**Table of distance to the site's neighbours and change in volume per atom for point defects in crystals that contain aluminium**

The distance to the site's neighbours and change in volume per atom of 12 point defects in crystals that contain aluminium are given below. These values come from calculations with PBE in VASP.

| crystal | crystal structure | defect | mean distance to neighbours (Å) | change in volume (%) |
|---|---|---|---|---|
| AlGa3Sb4 | P-43m | Zn-doped, cell of 32 atoms | 2.65 | -0.52 |
| Al2Ga3InN6 | Cm | 16.7% Ge | 1.94 | 1.23 |
| YAl2N3 | P-3m1 | Zr-doped, cell of 24 atoms | 2.21 | 3.09 |
| Al6CoAg3 | P3m1 | Pb-doped, cell of 30 atoms | 2.61 | 3.25 |
| AlIn2P3 | P3m1 | 25% Hg | 2.56 | -0.61 |
| Al2Ga2AsN3 | P3m1 | Mg-doped, cell of 32 atoms | 2.11 | 0.46 |
| Al4GaSb4As | Cm | Pb-doped, cell of 30 atoms | 2.92 | 2.69 |
| Al5SbAs4 | I-4 | Sn-doped, cell of 40 atoms | 2.65 | 0.22 |
| AlIn3BiSb3 | R3m | Zn-doped, cell of 32 atoms | 2.73 | -0.51 |
| AlCo | CsCl type | 25% Ru | 2.51 | 4.84 |
| YSc2AlN4 | P2/m | Zr-doped, cell of 32 atoms | 2.23 | -1.69 |
| Ti3NbAl2C2 | P3m1 | N-doped, cell of 32 atoms | 2.10 | -0.72 |

Now we compare the distance to the site's neighbours with the change in volume per atom. In this table, no clear relation between them can be seen. Of all the crystals, Pb-doped Al4GaSb4As has the largest distance to the site's neighbours, with 2.92 Å. At the other end stands Al2Ga3InN6 with 16.7% Ge, with 1.94 Å.